Calculated Debye temperature, Poisson's ratio, mean nearest-neighbour distance and bulk modulus for crystals of two elements

Below are Debye temperature, Poisson's ratio, mean nearest-neighbour distance and bulk modulus for 11 crystals of two elements. All numbers come from SevenNet-l3i5 calculations run in SevenNet.

\begin{tabular}{lrrrr}
\hline
crystal & elastic Debye temperature (K) & Poisson's ratio & mean nearest-neighbour distance (Å) & bulk modulus (GPa) \\
\hline
CoMo3 (Immm) & 288 & 0.4161 & 2.6528 & 241 \\
V3Rh5 (Amm2) & 279 & 0.4171 & 2.6172 & 224 \\
CrH2 (fluorite) & 683 & 0.3544 & 1.7785 & 215 \\
CoAs (NiAs type) & 373 & 0.3424 & 2.4099 & 163 \\
CuO (P4\_2/mmc) & 294 & 0.4242 & 1.9546 & 140 \\
NiF2 (rutile) & 435 & 0.3475 & 2.0251 & 118 \\
Al2Au (antifluorite) & 213 & 0.4045 & 2.6253 & 103 \\
Sc3Tl (Cu3Au type) & 211 & 0.3730 & 3.1995 & 70 \\
InP (NiAs type) & 190 & 0.4051 & 2.7912 & 68 \\
CaAl2 (cubic Laves) & 382 & 0.3139 & 2.9989 & 58 \\
BaAl2 (cubic Laves) & 236 & 0.3276 & 3.2029 & 46 \\
\hline
\end{tabular}

At 241 GPa, the bulk modulus of CoMo3 is the highest in the set, while BaAl2 sits at the bottom with 46 GPa. Broadly, where the bulk modulus is higher, the mean nearest-neighbour distance is smaller.

Compare CoMo3 with CuO. The bulk modulus of CoMo3 is 241 GPa, that of CuO 140 GPa, and yet the mean nearest-neighbour distance of CoMo3 (2.6528 Å) is larger than that of CuO (1.9546 Å). Likewise for V3Rh5 against NiF2: the bulk modulus of V3Rh5 is higher, 224 GPa against 118 GPa, yet its mean nearest-neighbour distance is larger, 2.6172 Å against 2.0251 Å. Mean bulk modulus: 69 GPa for the 3 crystals that contain aluminium, 155 GPa for all others.